For 16 crystals of space group P4_122, volume per atom, maximum atomic spin moment and lattice parameter c were calculated with PBE+U in VASP 6.6.1 and are tabulated below.

| crystal | volume per atom (Å³) | max. spin moment of an atom (μB) | c (Å) |
|---|---|---|---|
| MnTl2F4 | 20.7 | 4.67 | 9.74 |
| FeCu2F4 | 14.6 | 3.78 | 9.75 |
| MgHfNiO4 | 11.8 | 1.77 | 8.70 |
| HfMn2O4 | 13.0 | 4.59 | 8.95 |
| MnZnCdO4 | 12.0 | 3.20 | 8.63 |
| NaLiMnF4 | 13.0 | 4.67 | 8.95 |
| NbNiCuO4 | 12.8 | 1.80 | 9.31 |
| FeAg2F4 | 15.7 | 3.78 | 8.57 |
| LiCoOsO4 | 11.0 | 2.52 | 8.48 |
| TaCrCuO4 | 13.5 | 3.75 | 9.60 |
| LiTaFeO4 | 11.7 | 3.72 | 8.28 |
| ZnCoIrO4 | 11.5 | 2.63 | 8.59 |
| MnCu2F4 | 15.1 | 4.66 | 8.85 |
| NbMnAgO4 | 13.6 | 4.59 | 8.72 |
| NaMnWO4 | 13.1 | 4.58 | 8.80 |
| LiMnAgF4 | 13.7 | 4.67 | 8.97 |

The maximum atomic spin moment of FeAg2F4 (3.78 μB) is close to that of LiTaFeO4 (3.72 μB), while the volumes per atom differ clearly (15.7 Å³ and 11.7 Å³). Where the maximum atomic spin moment is larger, the volume per atom is usually larger too. One case against the tendency is NaLiMnF4 versus FeAg2F4: maximum atomic spin moment 4.67 μB against 3.78 μB, but volume per atom 13.0 Å³ against 15.7 Å³, so the volume per atom of NaLiMnF4 is smaller.